## Gap between filled and empty levels and maximum atomic spin moment calculated for point defects in crystals that contain bismuth

What follows is a table of 8 point defects in crystals that contain bismuth. The gap between filled and empty levels and maximum atomic spin moment given for each were calculated in VASP with HSE06. A word on the structures: they were relaxed with r2SCAN before the calculations reported here.

| crystal | crystal structure | defect | gap between filled and empty levels (eV) | max. spin moment of an atom (μB) |
|---|---|---|---|---|
| Bi2SeO2 | I4/mmm | 10% Ru | 0.00 | 1.10 |
| Ba2TaBiO6 | R-3 | W-doped, cell of 40 atoms | 1.32 | 0.73 |
| Mg2BiAsO6 | Cmcm | 4.17% P | 1.96 | 0.34 |
| BiFeO3 | R3c | Pd-doped, cell of 30 atoms | 0.00 | 4.12 |
| BiSbS3 | – | Sb-on-S antisite (next to 1 Bi and 2 Sb), sheet, cell of 20 atoms | 0.22 | 0.18 |
| LiRuBi2O6 | P2_1/c | Li vacancy, cell of 39 atoms | 0.00 | 2.04 |
| LiBiO3 | R-3 | Bi vacancy, cell of 39 atoms | 1.23 | 0.72 |
| MnBi2Te4 | – | 25% Sn, sheet | 0.00 | 4.48 |

The maximum atomic spin moment spans a range from 0.18 μB for the Sb-on-S antisite in BiSbS3 up to 4.48 μB for MnBi2Te4 with 25% Sn. The maximum atomic spin moment tends to run against the gap between filled and empty levels. Crystals whose gap between filled and empty levels is larger mostly show a smaller maximum atomic spin moment, though not in every case. One departure from the rule is found in W-doped Ba2TaBiO6, whose gap between filled and empty levels of 1.32 eV is larger than the 0.22 eV of the Sb-on-S antisite in BiSbS3, while its maximum atomic spin moment of 0.73 μB is larger than the 0.18 μB of the Sb-on-S antisite in BiSbS3.